## Calculated maximum atomic spin moment and density of states near the Fermi level for a set of nickel vacancies in crystals that contain nickel

We report maximum atomic spin moment and density of states near the Fermi level of 8 nickel vacancies in crystals that contain nickel, all computed with PBEsol using VASP 6.6.1.

| crystal | crystal structure | defect | max. spin moment of an atom (μB) | DOS within 0.4 eV of the Fermi level (states/eV per atom) |
|---|---|---|---|---|
| FeNi | Fmmm | Ni vacancy (next to 7 Fe and 5 Ni), cell of 31 atoms | 2.69 | 0.991 |
| FeCoNi6 | P4/mmm | Ni vacancy (next to 4 Co and 8 Ni), cell of 31 atoms | 2.81 | 1.169 |
| Mn3AlNi4 | Im-3m | Ni vacancy, cell of 31 atoms | 3.47 | 0.727 |
| CoNiSi2 | Pmm2 | Ni vacancy, cell of 31 atoms | 0.22 | 0.416 |
| Fe3Ni | Cu3Au type | Ni vacancy, cell of 31 atoms | 2.21 | 1.377 |
| Mn3Ni2Si | Fd-3m | Ni vacancy, cell of 23 atoms | 3.34 | 0.826 |
| MnCo4Ni3 | P-4m2 | Ni vacancy (next to 8 Co, 2 Mn and 2 Ni), cell of 31 atoms | 2.87 | 1.273 |
| Ni2CuO4 | spinel | Ni vacancy, cell of 27 atoms | 0.12 | 0.642 |

No clear trend links the density of states near the Fermi level to the maximum atomic spin moment for these crystals.